We calculated the ionisation energy and electron affinity of 9 films that contain boron with LDA as implemented in GPAW 26.7.0, and the table that follows reports the values obtained. The structures used here were not relaxed in the present calculations but had previously been relaxed with PBEsol.

<table>
<tr><th>crystal</th><th>crystal structure</th><th>film</th><th>ionisation energy (eV)</th><th>electron affinity (eV)</th></tr>
<tr><td>In3BN4(10-10)</td><td>–</td><td>12 Å, B at the surface</td><td>5.769</td><td>5.657</td></tr>
<tr><td>GaBSO2(010)</td><td>Ima2</td><td>18.0 Å</td><td>6.433</td><td>5.353</td></tr>
<tr><td>B2PN(11-20)</td><td>R3m</td><td>7.2 Å</td><td>5.222</td><td>5.123</td></tr>
<tr><td>BN(110)</td><td>zinc blende</td><td>19.1 Å</td><td>7.010</td><td>4.578</td></tr>
<tr><td>InBSb2(11-20)</td><td>P3m1</td><td>4.0 Å</td><td>4.959</td><td>4.301</td></tr>
<tr><td>GaBSb2(11-20)</td><td>R3m</td><td>4.0 Å</td><td>5.075</td><td>4.106</td></tr>
<tr><td>Al3B5As2N10(11-20)</td><td>–</td><td>7 Å, As at the surface</td><td>5.659</td><td>3.732</td></tr>
<tr><td>Al3B5Sb2N10(11-20)</td><td>–</td><td>7 Å, Sb at the surface</td><td>4.948</td><td>3.059</td></tr>
<tr><td>Sc2Al3B5N10(11-20)</td><td>–</td><td>7 Å, Sc at the surface</td><td>3.405</td><td>1.554</td></tr>
</table>

At the upper end of the ionisation energy values stands BN(110) with 7.010 eV, and at the lower end stands Sc2Al3B5N10(11-20) with 3.405 eV. A general tendency emerges from the data, in that a higher ionisation energy is usually found in crystals with a larger electron affinity. One pair that departs from this trend is In3BN4(10-10) and BN(110). Although the electron affinity of In3BN4(10-10) is larger (5.657 eV compared with 4.578 eV), its ionisation energy of 5.769 eV is lower than the 7.010 eV found for BN(110). In the results for InBSb2(11-20) and Al3B5As2N10(11-20), the expected ordering is broken once more, as the ionisation energy of InBSb2(11-20), 4.959 eV, is lower than the 5.659 eV of Al3B5As2N10(11-20), even though InBSb2(11-20) has the larger electron affinity, with 4.301 eV compared with 3.732 eV. The mean ionisation energy amounts to 4.671 eV among the 3 crystals that contain aluminium and to 5.745 eV among the remaining ones.